**Calculated density of states near the Fermi level and Fermi velocity of crystals that contain silicon**

For 13 crystals that contain silicon, the table gives the density of states near the Fermi level and Fermi velocity as calculated with PBE in Elk. The crystal structures had been relaxed beforehand with PBEsol. The column of mean atomic mass is derived from the formula rather than calculated.

| crystal | structure | DOS within 0.2 eV of the Fermi level (states/eV per atom) | mean Fermi velocity (×10⁵ m/s) | mean atomic mass (u) |
|---|---|---|---|---|
| VNiSi | half-Heusler | 1.3 | 1.433 | 45.91 |
| TiAgPdSi | F-43m | 0.6 | 2.583 | 72.56 |
| BaSi2 | P6/mmm | 0.6 | 5.444 | 64.50 |
| ZrNbSi2 | R-3m | 0.6 | 3.830 | 60.08 |
| ZrTiSiGe | Pmmm | 0.5 | 4.042 | 59.95 |
| CaSi2 | P6/mmm | 0.5 | 6.583 | 32.08 |
| Mo2SiC | P-6m2 | 0.4 | 4.299 | 58.00 |
| PtSi | wurtzite | 0.3 | 9.354 | 111.58 |
| TiSi | rock salt | 0.3 | 3.489 | 37.98 |
| NiSi | CsCl type | 0.3 | 7.007 | 43.39 |
| SiSn | P-3m1 | 0.3 | 4.676 | 73.40 |
| CdSi2 | CdI2 type | 0.2 | 10.743 | 56.19 |
| SrSi2 | CdI2 type | 0.2 | 6.190 | 47.93 |

At the extremes of Fermi velocity stand CdSi2 with 10.743 ×10⁵ m/s and VNiSi with 1.433 ×10⁵ m/s. Where the Fermi velocity is higher, the density of states near the Fermi level is mostly lower. The tendency does not hold for BaSi2 and TiSi: the Fermi velocity of BaSi2 is higher (5.444 ×10⁵ m/s against 3.489 ×10⁵ m/s), but its density of states near the Fermi level, 0.6 states/eV per atom, is higher than that of TiSi, 0.3 states/eV per atom.